## Films with (010) faces that contain chlorine and their calculated surface energy, ionisation energy, electron affinity and band gap

The table below lists 14 films with (010) faces that contain chlorine with their surface energy, ionisation energy, electron affinity and band gap. All of these values come from PBEsol calculations run in Quantum ESPRESSO 7.5.

| crystal | crystal structure | film | surface energy (J/m²) | ionisation energy (eV) | electron affinity (eV) | band gap (eV) |
|---|---|---|---|---|---|---|
| TlBiCl4(010) | Cmmm | 10.1 Å | 0.028 | 6.6 | 4.640 | 1.942 |
| PbCl2(010) | Pnma | 6.7 Å | 0.181 | 7.2 | 4.541 | 2.695 |
| Cu2BrCl(010) | Pmc2_1 | 19.9 Å | -0.090 | 5.0 | 4.256 | 0.787 |
| Zn2NCl(010) | Pna2_1 | 7.3 Å | 0.765 | 6.3 | 4.032 | 2.246 |
| ZnCl2(010) | Pna2_1 | 11.7 Å | 0.268 | 7.5 | 3.949 | 3.595 |
| CsCrCl3(010) | C2/m | 7.1 Å | 0.151 | 3.7 | 3.400 | 0.275 |
| Bi4PClO4(010) | C2/m | 3.8 Å | 0.485 | 4.4 | 3.393 | 0.968 |
| Na2MnCl4(010) | Pbam | 5.9 Å | 0.263 | 5.2 | 3.283 | 1.876 |
| Li2AgCl3(010) | Immm | 7.9 Å | 0.178 | 5.8 | 2.781 | 2.979 |
| SrCl2(010) | Pnnm | 10.0 Å | 0.266 | 7.5 | 2.462 | 5.058 |
| KClO3(010) | P2_1/m | 8.4 Å | 0.187 | 6.6 | 1.598 | 5.039 |
| Li5BrCl4(010) | Immm | 5.1 Å | 0.143 | 6.3 | 1.427 | 4.888 |
| K4NaCl5(010) | Immm | 12.3 Å | 0.124 | 6.2 | 1.298 | 4.939 |
| Rb2K3Cl5(010) | C2/m | 8.0 Å | 0.202 | 5.5 | 1.250 | 4.230 |

The electron affinity is largest for TlBiCl4(010) (4.640 eV) and smallest for Rb2K3Cl5(010) (1.250 eV). In general, a larger electron affinity comes with a smaller band gap in this table, with some exceptions. Not every pair fits. For TlBiCl4(010) the electron affinity is 4.640 eV and for CsCrCl3(010) it is 3.400 eV, so TlBiCl4(010) is ahead there. Its band gap, however, is larger: 1.942 eV for TlBiCl4(010), 0.275 eV for CsCrCl3(010). Averaged over the 3 crystals that contain potassium, the electron affinity is 1.382 eV. Over the remaining crystals it is 3.469 eV.